## Calculated elastic constant C44 and formation energy for crystals of 5 elements

For 11 crystals of 5 elements, we compute the elastic constant C44 and formation energy with MACE-MPA-0+D3(BJ), using MACE 0.3.16, and collect the results in the table below.

```
crystal,C44 (GPa),formation energy (eV/atom)
NaLiTaNbSe6 (R3),1,-0.73
ZrSiGePbO8 (I-4),56,-2.34
KLaHfSnO6 (P4/mmm),75,-2.96
Mg3ZnSi2Sn2O12 (R3),54,-2.47
GaIn3Te2SeS (P3m1),6,-0.39
Al2AsCNO (R-3m),71,-0.76
AlIn7Te2Se3S3 (P3m1),9,-0.48
Cu2Bi2SeSO2 (P4mm),32,-0.83
Na2GaH4ClO4 (P4/nmm),20,-1.65
LiTaNbAgO6 (R3),53,-2.41
Ba6Na2BiAsO12 (R-3),37,-2.36
```

Crystals with a higher formation energy tend to have a lower elastic constant C44. Compared with Ba6Na2BiAsO12, Al2AsCNO goes against the trend. It has a higher formation energy, -0.76 eV/atom instead of -2.36 eV/atom, and still its elastic constant C44 of 71 GPa is higher than the 37 GPa of Ba6Na2BiAsO12. The same happens with ZrSiGePbO8 and LiTaNbAgO6. ZrSiGePbO8 has the higher formation energy, at -2.34 eV/atom compared with -2.41 eV/atom for LiTaNbAgO6, but its elastic constant C44 is higher, at 56 GPa against 53 GPa. For the formation energy, we find a mean of -0.61 eV/atom among the 4 crystals that contain selenium and a mean of -2.14 eV/atom among the others. The formation energy ranges from -2.96 eV/atom for KLaHfSnO6 up to -0.39 eV/atom for GaIn3Te2SeS.